# Data on defect formation energy, maximum shift of a host atom and outward shift of the neighbours for germanium vacancies in crystals that contain germanium

This table contains calculated defect formation energy, maximum shift of a host atom and outward shift of the neighbours for 18 germanium vacancies in crystals that contain germanium. Method: PBE. Program: GPAW.

| crystal | crystal structure | defect | defect formation energy (eV) | max. shift of a host atom (Å) | mean outward shift of neighbours (Å) |
|---|---|---|---|---|---|
| Ge3N4 | P31c | Ge vacancy (site 2 of 2), cell of 27 atoms | 9.033 | 0.48 | 0.057 |
| SiGe15 | Pm | Ge vacancy (site 2 of 15), cell of 31 atoms | 2.139 | 0.29 | −0.255 |
| Si2Ge | Pm | Ge vacancy (site 4 of 4), cell of 23 atoms | 3.006 | 0.29 | −0.070 |
| Ge7Sn | P-43m | Ge vacancy (next to 4 Ge), cell of 31 atoms | 2.169 | 0.44 | −0.338 |
| Si11Ge | P-4m2 | Ge vacancy, cell of 47 atoms | 3.538 | 0.19 | −0.182 |
| SiGe2Sn | R3m | Ge vacancy (next to 1 Si and 3 Sn), cell of 27 atoms | 1.292 | 0.51 | −0.426 |
| Si3Ge3SnC | R3m | Ge vacancy, cell of 31 atoms | 0.848 | 0.95 | −0.379 |
| Ge | P4_32_12 | Ge vacancy (site 2 of 2), cell of 23 atoms | 1.764 | 0.83 | 0.156 |
| SiGe3 | P3m1 | Ge vacancy (site 5 of 6), cell of 31 atoms | 2.151 | 0.33 | −0.211 |
| Si2Ge3C3 | P3m1 | Ge vacancy (site 2 of 3), cell of 31 atoms | −2.040 | 0.47 | −0.397 |
| Si5Ge3 | Cm | Ge vacancy (site 3 of 3), cell of 31 atoms | 3.418 | 0.33 | −0.272 |
| Ge4SnTe4S | Cm | Ge vacancy (next to 3 Te), cell of 29 atoms | 0.415 | 0.52 | 0.065 |
| Ge3C | P3m1 | Ge vacancy (next to 3 C), cell of 35 atoms | 1.014 | 0.57 | 0.432 |
| GeSnO4 | Cmmm | Ge vacancy, cell of 23 atoms | 11.017 | 0.25 | 0.153 |
| SiGe2 | P3m1 | Ge vacancy (site 8 of 8), cell of 35 atoms | 2.134 | 0.43 | −0.431 |
| SiGe5N8 | I-4 | Ge vacancy (site 1 of 2), cell of 27 atoms | 7.610 | 0.08 | −0.037 |
| SiGe7 | Cm | Ge vacancy (site 5 of 7), cell of 31 atoms | 2.156 | 0.39 | −0.142 |
| Ge3Sn | P-4m2 | Ge vacancy (next to 4 Ge), cell of 31 atoms | 2.248 | 0.43 | −0.400 |

The Ge vacancy in SiGe5N8 has the smallest maximum shift of a host atom in the table, at 0.08 Å. The largest maximum shift of a host atom, 0.95 Å, is found for the Ge vacancy in Si3Ge3SnC. The table shows a tendency for the maximum shift of a host atom to be smaller in crystals whose defect formation energy is higher.

Against the trend, the Ge vacancy in Ge3N4, although its defect formation energy (9.033 eV) is higher than that of the Ge vacancy in SiGe15 (2.139 eV), has a maximum shift of a host atom of 0.48 Å, which is larger than the 0.29 Å of the Ge vacancy in SiGe15. Splitting the table into the 3 crystals that contain carbon and the rest gives a mean maximum shift of a host atom of 0.66 Å for the first group and 0.39 Å for the second.

The energies listed are for neutral defects, with the pure elements as the reservoir for exchanged atoms.